## Films that contain thallium: calculated band gap and ionisation energy

For 8 films that contain thallium, the band gap and ionisation energy given below were obtained from LDA calculations performed in GPAW 26.7.0. The calculations used structures previously relaxed with r2SCAN.

```
crystal           crystal structure    film  band gap (eV)  ionisation energy (eV)
TlS(101)                     I4/mcm   7.7 Å           1.20                     5.2
TlBS3(010)                   P2_1/c   5.9 Å           2.00                     4.8
YTlS2(11-20)                   R-3m   7.9 Å           1.77                     5.0
CsTlICl(110)                   P4mm  13.7 Å           2.86                     5.2
Ba2TlPCl2(11-20)              P-6m2   8.9 Å           0.41                     3.1
GaTlSe2(100)                 I4/mcm   8.0 Å           0.78                     6.0
TlI(110)                  CsCl type  14.9 Å           1.60                     5.7
InTlTe2(101)                 I4/mcm  10.9 Å           0.77                     5.1
```

With 6.0 eV, GaTlSe2(100) shows the highest ionisation energy of the crystals listed, whereas Ba2TlPCl2(11-20) shows the lowest ionisation energy, 3.1 eV. Within the present data, the band gap gives no clear indication of the ionisation energy.